# Calculated electron affinity and net spin moment per atom of films that contain oxygen

The table below lists the electron affinity and net spin moment per atom of 7 films that contain oxygen, which I calculated with PBEsol in the unnamed code.

```
crystal         crystal structure    film  electron affinity (eV)  net moment per atom (μB)
Gd2O3(11-20)                P-3m1   7.4 Å                   1.724                      2.80
CoAs2O6(10-11)              P-31m  12.1 Å                   5.748                      0.33
NbNiO4(001)                  P2/c   5.0 Å                   6.153                      0.17
Mn2As2O7(110)                C2/m   5.2 Å                   4.661                      0.91
SrCoGe2O6(001)               C2/c   5.3 Å                   4.535                      0.30
NiWO4(010)                   P2/c   5.6 Å                   6.497                      0.33
GdNbO4(001)                I4_1/a   8.3 Å                   4.091                      1.17
```

As a rule, though with some exceptions, I find a smaller electron affinity for crystals whose net spin moment per atom is larger. The tendency does not hold for CoAs2O6(10-11) and SrCoGe2O6(001). The net spin moment per atom of CoAs2O6(10-11) is larger (0.33 μB, against 0.30 μB for SrCoGe2O6(001)). Its electron affinity is larger (5.748 eV, against 4.535 eV). Of the crystals in the table, Gd2O3(11-20) has the largest net spin moment per atom (2.80 μB) and NbNiO4(001) the smallest (0.17 μB).